Films that contain silicon, work function and density of states near the Fermi level

Here are calculated work function and density of states near the Fermi level for 15 films that contain silicon. The calculations were done with r2SCAN in VASP. All structures come from an earlier relaxation with PBE.

| crystal | crystal structure | film | work function (eV) | DOS within 0.2 eV of the Fermi level (states/eV per atom) |
|---|---|---|---|---|
| NiPdSiGe(010) | Pmn2_1 | 17.2 Å | 4.85 | 0.400 |
| ZrTiMo2Si4(100) | – | 8 Å, Zr at the surface | 3.80 | 0.576 |
| TiIrSi2(100) | Pmn2_1 | 3.9 Å | 4.76 | 0.902 |
| TiSi2(100) | Cmcm | 7.1 Å | 4.34 | 0.568 |
| CeNi2SiGe(100) | I4mm | 8.2 Å | 3.95 | 1.499 |
| TiSiGe(010) | Imm2 | 5.2 Å | 4.20 | 0.681 |
| CoNiSiGe(010) | Pmn2_1 | 16.0 Å | 4.82 | 0.598 |
| FeRu2Si(110) | Heusler | 6.3 Å | 4.64 | 0.706 |
| TaSiC2(11-20) | R3m | 9.6 Å | 4.00 | 0.209 |
| NbSiAs(100) | P4/nmm | 10.5 Å | 4.47 | 0.371 |
| WSiGe(100) | Cmmm | 4.7 Å | 4.87 | 0.631 |
| CaAlSi(11-20) | P-6m2 | 4.2 Å | 3.86 | 1.056 |
| LaIrSi3(100) | I4mm | 4.3 Å | 4.15 | 0.589 |
| NiPtSiGe(100) | P2_1 | 4.9 Å | 4.76 | 0.349 |
| TiSi(100) | Cmmm | 9.1 Å | 3.92 | 0.758 |

Of all entries, WSiGe(100) has the largest work function, at 4.87 eV, and ZrTiMo2Si4(100) has the smallest, at 3.80 eV. I looked for a link between work function and density of states near the Fermi level here and did not find a clear one. CeNi2SiGe(100) and TiSi(100) are close in work function, at 3.95 eV and 3.92 eV, yet their densities of states near the Fermi level are 1.499 states/eV per atom and 0.758 states/eV per atom.